### Table of density and volume per atom for crystals that contain zirconium

For 17 crystals that contain zirconium, I calculated the density and volume per atom with PET-OMAD-S in UPET, and the results are in the table below. Keep in mind that the mean atomic mass comes from the formula, not from the calculations.

```
crystal               density (g/cm³)  mean atomic mass (u)  volume per atom (Å³)
ZrTa6 (R-3)                     15.41                   168                18.123
ZrHf3N4 (P4/mmm)                12.35                    85                11.473
ZrHf3C4 (Pm-3m)                 11.32                    84                12.367
ZrHfTiN3 (P3m1)                  9.18                    60                10.844
ZrHfNb2O8 (P2/m)                 7.77                    49                10.392
BaSrZrHfO6 (F-43m)               6.91                    59                14.200
ZrHfSiGeO8 (I-4)                 6.89                    42                10.008
ZrHfTiGeO8 (I-4)                 6.88                    43                10.416
ZrMoP2 (P-6m2)                   6.49                    62                15.923
Zr4AlN3 (P6_3/mmc)               6.47                    54                13.926
ZrTiMo2Si4 (Pm)                  6.25                    55                14.723
Zr3Nb2Al3 (P6_3/mcm)             5.97                    68                18.800
ZrSiGe2O8 (Cmm2)                 5.52                    33                 9.844
Sr2ZrTiO6 (P4/mmm)               5.25                    41                12.972
ZrTiO4 (Pmma)                    4.42                    34                12.721
ZrTeO4F2 (Pmmm)                  3.99                    40                16.675
Mg4ZrN4 (P-43m)                  3.43                    27                13.162
```

Looking at density, ZrTa6 comes out highest at 15.41 g/cm³ and Mg4ZrN4 lowest at 3.43 g/cm³. Where the density is higher, the mean atomic mass tends to be higher too. Compare ZrHfNb2O8 with Zr3Nb2Al3. The density of ZrHfNb2O8 is higher (7.77 g/cm³ against 5.97 g/cm³), and still its mean atomic mass of 49 u is lower than that of Zr3Nb2Al3, which is 68 u. Although its atoms are heavier, Zr3Nb2Al3 comes out less dense than ZrHfNb2O8. Its volume per atom is 18.800 Å³, compared with 10.392 Å³ for ZrHfNb2O8, and that larger volume outweighs the extra mass. ZrHfSiGeO8 and ZrTiMo2Si4 are another exception: ZrHfSiGeO8 has the higher density (6.89 g/cm³ against 6.25 g/cm³), yet its mean atomic mass is lower than that of ZrTiMo2Si4 (42 u against 55 u). Volume per atom explains it: 14.723 Å³ for ZrTiMo2Si4 against 10.008 Å³ for ZrHfSiGeO8. Dividing the heavier mean mass of ZrTiMo2Si4 by that larger volume still leaves it with the lower density.